### Density of states near the Fermi level, surface energy and work function for a set of films that contain hafnium

We calculated the density of states near the Fermi level, surface energy and work function of 8 films that contain hafnium with PBEsol. The calculations used CP2K. The table gives the results.

| crystal | crystal structure | film | DOS within 0.2 eV of the Fermi level (states/eV per atom) | surface energy (J/m²) | work function (eV) |
|---|---|---|---|---|---|
| HfMoN2(11-20) | P-6m2 | 7.4 Å | 0.65 | 1.8 | 3.9 |
| Hf3C2N(110) | I4/mmm | 9.1 Å | 0.20 | 1.9 | 3.6 |
| HfNi(010) | Cmcm | 19.4 Å | 0.71 | 1.9 | 4.1 |
| HfSi2(100) | Cmcm | 7.3 Å | 0.64 | 2.2 | 4.7 |
| HfTi3N2(010) | Amm2 | 7.0 Å | 0.82 | 2.4 | 3.6 |
| Hf2NbN3(001) | Immm | 9.5 Å | 0.49 | 3.1 | 3.6 |
| HfWC(11-20) | P3m1 | 4.6 Å | 0.57 | 3.2 | 3.6 |
| ZrHfCN(11-20) | R3m | 8.1 Å | 0.25 | 3.4 | 3.3 |

Surface energy and work function mostly run in opposite directions. A higher surface energy usually comes with a smaller work function. Compare HfSi2(100) with HfMoN2(11-20). The surface energy of HfSi2(100) is higher, at 2.2 J/m² against 1.8 J/m². But its work function is larger, at 4.7 eV against 3.9 eV. The highest surface energy in the table belongs to ZrHfCN(11-20) (3.4 J/m²). The lowest surface energy belongs to HfMoN2(11-20) (1.8 J/m²).